**Point defects in crystals that contain boron compared by substitution energy, distance to the site's neighbours and change in volume per atom**

The table lists the substitution energy, distance to the site's neighbours and change in volume per atom of 12 point defects in crystals that contain boron, calculated with PET-OMat-S in UPET.

\begin{tabular}{lrrrrr}
\hline
crystal & crystal structure & defect & substitution energy (eV) & mean distance to neighbours (Å) & change in volume (\%) \\
\hline
Co2B & I4/mcm & Cl-doped, cell of 24 atoms & 4.5 & 2.297 & 5.10 \\
Mo3B2 & P4/mbm & Cr-doped, cell of 30 atoms & -0.3 & 2.587 & -1.23 \\
SrB4S7 & Pmn2\_1 & Ba-doped, cell of 48 atoms & -0.2 & 3.353 & 0.96 \\
Re2B & I4/mcm & Cr-doped, cell of 24 atoms & -0.6 & 2.678 & -1.09 \\
BaGeB2O6 & R-3 & Ga-doped, cell of 70 atoms & 0.4 & 2.007 & 0.46 \\
LaB6 & Pm-3m & Y-doped, cell of 56 atoms & 1.1 & 3.040 & -0.53 \\
BPO4 & I-4 & Si-doped, cell of 30 atoms & 1.3 & 1.633 & 5.59 \\
WB2 & P6\_3/mmc & Mo-doped, cell of 48 atoms & -0.4 & 2.351 & -0.02 \\
SrSnB2O6 & R-3 & Bi-doped, cell of 40 atoms & 2.4 & 2.276 & 2.93 \\
MnB2 & P6/mmm & V-doped, cell of 24 atoms & -1.2 & 2.283 & 0.93 \\
BAs & zinc blende & Ga-doped, cell of 32 atoms & 0.7 & 2.337 & 3.77 \\
B2TeS2 & I4\_1md & As-doped, cell of 30 atoms & 1.3 & 2.107 & 1.65 \\
\hline
\end{tabular}

There is a tendency for the change in volume per atom to be larger in crystals whose substitution energy is higher. This does not hold for Cr-doped Mo3B2 and V-doped MnB2: Cr-doped Mo3B2 has the higher substitution energy of the two, -0.3 eV compared with -1.2 eV, while its change in volume per atom of -1.23 % is smaller than the 0.93 % of V-doped MnB2. The substitution energy is highest for Cl-doped Co2B (4.5 eV) and lowest for V-doped MnB2 (-1.2 eV).